**The formation energy, minimum optical phonon frequency and maximum zone-centre phonon frequency without LO shift of crystals of four elements**

Using PET-OMat-S in UPET 0.3.1, we obtain the formation energy, minimum optical phonon frequency and maximum zone-centre phonon frequency without LO shift of 21 crystals of four elements. The table below lists the results.

| crystal | structure | formation energy (eV/atom) | min. optical phonon at Γ (cm⁻¹) | max. phonon at Γ, no LO shift (cm⁻¹) |
|---|---|---|---|---|
| ZnCd3Te2Se2 | Cm | -0.5330 | 30.6 | 189 |
| Ti3V2C2N3 | R3m | -1.2021 | 106.8 | 673 |
| MgBe3Se2S2 | R3m | -0.9322 | 49.9 | 604 |
| ZrHfCr3N5 | Imm2 | -0.9662 | -91.9 | 609 |
| Sc2GeTe2Se2 | I-4m2 | -0.9775 | -88.2 | 206 |
| AlCo2Ag2As | P3m1 | 0.0508 | 87.5 | 353 |
| MnFeNi4Pt2 | P-4m2 | -0.2127 | 94.8 | 248 |
| Ga3In2Sb3As2 | Cm | -0.1570 | 37.8 | 226 |
| Ba3Sr3Ge2S2 | P-4m2 | -0.8378 | -49.8 | 277 |
| HfTi2VSi4 | Pmm2 | -0.4462 | 66.4 | 402 |
| CrMoTe2C2 | P2/m | 0.7403 | -387.1 | 694 |
| ZrCo6Si2Pb4 | P-6m2 | 0.1640 | -69.8 | 289 |
| NbCrAlC | P6_3mc | -0.3115 | 85.9 | 627 |
| HfCr2AlN4 | P2/m | -0.9583 | 146.3 | 681 |
| CsKCr4As4 | C2/m | -0.1793 | 59.1 | 338 |
| LaZnNi2Si | I4mm | -0.5460 | 50.1 | 349 |
| TiTaAl8Co2 | Imm2 | -0.2336 | 63.6 | 443 |
| Sr2InSbS6 | Pmm2 | -0.9040 | 34.9 | 371 |
| NaSbSeS | R3m | -0.6406 | 57.5 | 222 |
| Ga2SbAs2P | Imm2 | -0.0308 | 55.9 | 295 |
| HfTi2CN2 | P-3m1 | -1.5228 | 123.3 | 624 |

Across the table, the formation energy gives no clear indication of the maximum zone-centre phonon frequency without LO shift. A close match in formation energy, -0.9662 eV/atom for ZrHfCr3N5 and -0.9775 eV/atom for Sc2GeTe2Se2, comes here with a clear gap in maximum zone-centre phonon frequency without LO shift, 609 cm⁻¹ against 206 cm⁻¹.

Negative entries in the phonon table represent imaginary frequencies. Where such a value appears, the structure is unstable in the form given.